Using r2SCAN in VASP, we calculated the surface energy and electron affinity of 12 films with (100) faces, and the results are listed below.

| crystal | crystal structure | film | surface energy (J/m²) | electron affinity (eV) |
|---|---|---|---|---|
| BaLi2GeS4(100) | I-42m | 10.0 Å | 0.509 | 3.648 |
| ZnHg2TeS2(100) | Imm2 | 8.6 Å | 0.219 | 4.261 |
| ZrHf3O8(100) | Cmmm | 6.8 Å | 0.995 | 3.211 |
| SiO2(100) | P4_12_12 | 5.0 Å | 0.818 | 2.304 |
| Sr4CoCuN4(100) | C2/m | 6.2 Å | 0.710 | 1.711 |
| Cd3SeS2(100) | Imm2 | 6.3 Å | 0.451 | 3.957 |
| Al4GaSb5(100) | Imm2 | 4.3 Å | 0.527 | 3.665 |
| GaAlN2(100) | P-4m2 | 7.9 Å | 2.288 | 3.454 |
| LaBC(100) | I4mm | 9.9 Å | 0.939 | 1.681 |
| In3As2P(100) | I-4m2 | 8.5 Å | 0.606 | 3.957 |
| Sr2TaGaO6(100) | I4/m | 5.5 Å | 1.165 | 1.199 |
| LaClO(100) | P4/nmm | 12.4 Å | 0.762 | 1.278 |

There is a general tendency for the surface energy to be lower in crystals whose electron affinity is larger. Counterexample: GaAlN2(100), electron affinity 3.454 eV, surface energy 2.288 J/m², against LaClO(100), electron affinity 1.278 eV, surface energy 0.762 J/m². The electron affinity is larger for GaAlN2(100), the surface energy higher.

Splitting the table, the 3 entries that contain sulfur come out at a mean electron affinity of 3.955 eV, compared with 2.496 eV for the remainder. Of all entries, ZnHg2TeS2(100) has the largest electron affinity at 4.261 eV, and Sr2TaGaO6(100) has the smallest electron affinity at 1.199 eV.